## Minimum direct gap, ionisation energy and electron affinity computed for films that contain oxygen

The table lists minimum direct gap, ionisation energy and electron affinity for 17 films that contain oxygen, calculated with LDA in VASP. Before these calculations, each structure was relaxed with r2SCAN.

| crystal | crystal structure | film | minimum direct gap (eV) | ionisation energy (eV) | electron affinity (eV) |
|---|---|---|---|---|---|
| YOF(100) | P4/nmm | 3.8 Å | 4.57 | 6.00 | 1.832 |
| BaMgC2O6(11-20) | R-3m | 7.5 Å | 3.73 | 6.70 | 2.969 |
| PbSO3(010) | P2_1/m | 10.6 Å | 2.99 | 6.43 | 3.438 |
| ScTaO4(100) | I-4m2 | 3.9 Å | 4.52 | 7.64 | 3.578 |
| Al2O3(11-20) | R3m | 9.0 Å | 3.49 | 6.98 | 3.616 |
| HfSiO4(110) | I4_1/amd | 9.3 Å | 4.37 | 8.19 | 3.825 |
| BiVO4(101) | I4_1/a | 9.3 Å | 2.57 | 6.47 | 3.909 |
| Sr2TiSnO6(100) | I4/m | 11.2 Å | 2.68 | 6.59 | 3.924 |
| ZnSn2O3(100) | C2/m | 4.4 Å | 0.89 | 4.90 | 4.089 |
| YAsO4(110) | I4_1/amd | 10.0 Å | 3.51 | 7.88 | 4.375 |
| GaCuO2(11-20) | R-3m | 8.9 Å | 0.77 | 5.15 | 4.381 |
| NaSbO3(11-20) | R-3 | 5.3 Å | 2.26 | 7.01 | 4.765 |
| Al2SiGeO7(010) | Cm | 7.8 Å | 2.94 | 7.64 | 4.767 |
| TaAlO4(110) | I4_1md | 6.9 Å | 3.26 | 8.23 | 4.968 |
| TiO2(010) | Pbca | 13.8 Å | 2.18 | 8.05 | 5.862 |
| GeO2(001) | P4_12_12 | 9.0 Å | 2.15 | 8.25 | 6.111 |
| BSbO4(110) | I4_1/amd | 8.9 Å | 1.56 | 8.39 | 6.827 |

On the whole, the electron affinity is smaller where the minimum direct gap is larger. The trend does not hold for TaAlO4(110) and ZnSn2O3(100). TaAlO4(110) has the larger minimum direct gap, 3.26 eV against 0.89 eV, but its electron affinity is larger, 4.968 eV against 4.089 eV. The tendency fails for TiO2(010) and GaCuO2(11-20) too: although the minimum direct gap of TiO2(010) (2.18 eV) is larger than that of GaCuO2(11-20) (0.77 eV), its electron affinity (5.862 eV) is larger than that of GaCuO2(11-20) (4.381 eV).